For 10 crystals that contain lithium, the band gap, density of states near the Fermi level and formation energy were calculated with PBE, using the unnamed plane-wave code, and the results are collected in the following table. Of the quantities listed, only the mean atomic mass is independent of the calculations, since it is fixed by the formula.

| crystal | structure | band gap (eV) | DOS within 0.2 eV of the Fermi level (states/eV per atom) | mean atomic mass (u) | formation energy (eV/atom) |
|---|---|---|---|---|---|
| LiOsPb2O6 | Fm-3m | 0.0 | 0.3 | 71 | -1.2206 |
| LiZrNbAg | Pmm2 | 0.0 | 0.9 | 75 | 0.1882 |
| LiTiPbH6 | F-43m | 0.0 | 0.4 | 30 | 0.1215 |
| BaLiTiH6 | F-43m | 0.0 | 0.7 | 22 | -0.1889 |
| LiOsSi2O6 | Fm-3m | 0.0 | 0.3 | 35 | -0.6740 |
| LiSiGe | R3m | 0.0 | 0.3 | 36 | -0.0617 |
| LiYTa | P6_3/mmc | 0.0 | 1.3 | 92 | 0.4381 |
| LiLa2MgAg4 | P4/mmm | 0.0 | 0.8 | 93 | -0.2417 |
| LiAl2Co | Heusler | 0.0 | 0.6 | 30 | -0.3804 |
| LiInTeO | Pmm2 | 0.0 | 0.3 | 66 | -0.9327 |

As a rule, though with some exceptions, the crystals with a higher formation energy are also those with a higher density of states near the Fermi level. One departure concerns LiTiPbH6 and LiLa2MgAg4. With a formation energy of 0.1215 eV/atom, LiTiPbH6 exceeds LiLa2MgAg4 (-0.2417 eV/atom), while its density of states near the Fermi level, at 0.4 states/eV per atom, is lower than that of LiLa2MgAg4, at 0.8 states/eV per atom.